# Formation energy and density of crystals that contain titanium

For 11 crystals that contain titanium, I computed the formation energy and density with VASP at the PBEsol level, and the results are collected in the following table. I obtained the mean atomic mass from the formula, not from the calculations.

| crystal | structure | mean atomic mass (u) | formation energy (eV/atom) | density (g/cm³) |
|---|---|---|---|---|
| TiRu5W4 | P4/mmm | 129 | -0.04 | 14.8 |
| TiTa2NbC4 | P2/m | 69 | -0.76 | 10.6 |
| Ti2Ta | cubic Laves | 92 | 0.20 | 9.1 |
| TiNiIr2Si4 | Pm | 75 | -0.47 | 9.1 |
| CaTi2Pb2 | P4/nmm | 110 | 0.15 | 7.3 |
| Ti2FeNi3O8 | C2/m | 33 | -1.74 | 5.3 |
| ZrTiSi2 | Cmmm | 49 | -0.60 | 5.1 |
| TiNb2VO8 | Cm | 34 | -2.72 | 4.6 |
| TiGeN2O | P2_1 | 33 | -1.26 | 3.6 |
| ZrTiS4 | Cmmm | 45 | -1.33 | 3.6 |
| LiTiS2 | P-3m1 | 30 | -1.51 | 3.2 |

Where one crystal has a higher mean atomic mass than another, its density is in most cases higher too. The tendency does not hold for CaTi2Pb2 and TiTa2NbC4. The mean atomic mass is 110 u for CaTi2Pb2 and 69 u for TiTa2NbC4, so it is higher for CaTi2Pb2, whereas the density of CaTi2Pb2 (7.3 g/cm³) is lower than that of TiTa2NbC4 (10.6 g/cm³).

CaTi2Pb2 is the less dense of the two even though its atoms are heavier. The reason is that they take up more room, with a volume per atom of 25.17 Å³ against 10.74 Å³ for TiTa2NbC4. TiRu5W4 has the highest density in the table, at 14.8 g/cm³, while LiTiS2 has the lowest, at 3.2 g/cm³. The mean density is 4.5 g/cm³ for the 3 crystals that contain oxygen and 7.8 g/cm³ for the others.